## Minimum optical phonon frequency and transverse speed of sound in a set of crystals that contain manganese

For 12 crystals that contain manganese, the minimum optical phonon frequency and transverse speed of sound were calculated with PET-OMat-S using UPET 0.3.1, and the results are given below.

| crystal | structure | min. optical phonon at Γ (cm⁻¹) | transverse speed of sound (km/s) |
|---|---|---|---|
| Mn3Co2RuGe6 | Cmmm | −113.28 | 3.36 |
| MnCo6 | P-3m1 | 36.33 | 3.36 |
| Mn2HgPb | P4/mmm | 46.24 | 0.86 |
| MgMn2Se3 | Cmcm | 59.65 | 2.25 |
| Mn3SeS2 | I-4m2 | 70.42 | 2.27 |
| MnCo2Ni2 | R-3m | 92.55 | 3.32 |
| MnFe2Co | Cmmm | 99.14 | 3.09 |
| MnAl5Co2PtIr | Pm | 101.64 | 3.04 |
| MnNi6Pt | Fm-3m | 103.78 | 2.92 |
| MnCr5 | Cmmm | 115.31 | 3.86 |
| MnGa2Fe | P4/mmm | 117.86 | 2.47 |
| MnFe2CoB4 | Pm | 196.45 | 4.59 |

Comparing the minimum optical phonon frequency with the transverse speed of sound across the table reveals no clear pattern. Taking the 3 crystals that contain iron separately, their mean minimum optical phonon frequency is 137.82 cm⁻¹, compared with 56.96 cm⁻¹ for the remaining crystals. MnFe2CoB4 has the highest minimum optical phonon frequency in the table, 196.45 cm⁻¹, and Mn3Co2RuGe6 has the lowest, −113.28 cm⁻¹. In the phonon table, negative frequencies stand for imaginary frequencies. They show that the structure is not stable in this form.